### Table of density, volume per atom and band gap for crystals of space group R3m

Here are 11 crystals of space group R3m with their density, volume per atom and band gap. The values come from PBE+U calculations run in VASP. No calculation is behind the mean atomic mass. It is read off the formula.

| crystal | mean atomic mass (u) | density (g/cm³) | volume per atom (Å³) | band gap (eV) |
|---|---|---|---|---|
| Zn4Se3S | 66 | 4.9 | 22.31 | 1.54 |
| Zn2TeS | 73 | 4.9 | 24.38 | 0.46 |
| Zn4TeSe3 | 78 | 5.3 | 24.68 | 0.62 |
| Zn4Se3O | 64 | 5.3 | 20.19 | 0.20 |
| BaCeO2F2 | 58 | 5.6 | 17.05 | 2.25 |
| CuAg3SO | 73 | 5.9 | 20.57 | 0.71 |
| V2MnCoP2 | 46 | 5.9 | 12.92 | 0.65 |
| V2MnCoAs2 | 61 | 7.1 | 14.15 | 0.62 |
| V2MnCoSb2 | 77 | 7.7 | 16.48 | 0.49 |
| PbTiO3 | 61 | 7.8 | 12.94 | 2.35 |
| V2MnCoBi2 | 106 | 9.9 | 17.78 | 0.50 |

Down one group: V2MnCoP2 5.9 g/cm³, V2MnCoAs2 7.1 g/cm³, V2MnCoSb2 7.7 g/cm³, V2MnCoBi2 9.9 g/cm³. The density increases at each step. There is a rough inverse trend. A higher density usually comes with a smaller volume per atom. This does not hold for V2MnCoBi2 and V2MnCoP2, though: the density of V2MnCoBi2 is higher (9.9 g/cm³ compared with 5.9 g/cm³), yet its volume per atom is larger than that of V2MnCoP2 (17.78 Å³ compared with 12.92 Å³). Why is V2MnCoBi2 denser than V2MnCoP2 when its atoms take up more room? Its atoms are heavier on average, 106 u compared with 46 u. Since density is the mean atomic mass divided by the volume per atom, that is enough to explain it. 4 of the crystals contain zinc. Their density averages 5.1 g/cm³, while the others come to 7.1 g/cm³.